The table gives calculated values for 10 crystals that contain copper. It shows the mean nearest-neighbour distance, formation energy and density. We used PBEsol in GPAW 26.7.0 for all of them.

```
crystal	mean nearest-neighbour distance (Å)	formation energy (eV/atom)	density (g/cm³)
Cu5AuSn2 (Amm2)	2.6404	-0.0341	10.5
Cu5AuSn6 (P-3m1)	2.6007	-0.1064	8.9
GaCuSn (I4mm)	2.7013	0.0653	7.8
Cu2AuCl3 (P3m1)	2.2599	-0.2350	5.9
CuSnPF (P4/mmm)	2.2356	-0.6554	5.7
NaZnCuTe2 (P-4m2)	2.7136	-0.2467	5.4
CuBr (wurtzite)	2.4244	-0.3315	5.4
AlInCu2Se4 (I-4)	2.4251	-0.5028	5.3
Mg3Cu5SeS7 (P3m1)	2.2877	-0.5939	3.7
ScCuS2 (R-3m)	2.2271	-1.2197	3.4
```

There is a trend in the table. Crystals with a higher density tend to have a higher formation energy. Compare CuSnPF with AlInCu2Se4. The density is higher for CuSnPF (5.7 g/cm³) than for AlInCu2Se4 (5.3 g/cm³). But the formation energy of CuSnPF (-0.6554 eV/atom) is lower than that of AlInCu2Se4 (-0.5028 eV/atom). Of all the crystals, GaCuSn has the highest formation energy (0.0653 eV/atom). ScCuS2 has the lowest formation energy (-1.2197 eV/atom). The mean formation energy is -0.1252 eV/atom for the 3 crystals that contain gold. It is -0.4978 eV/atom for the other crystals.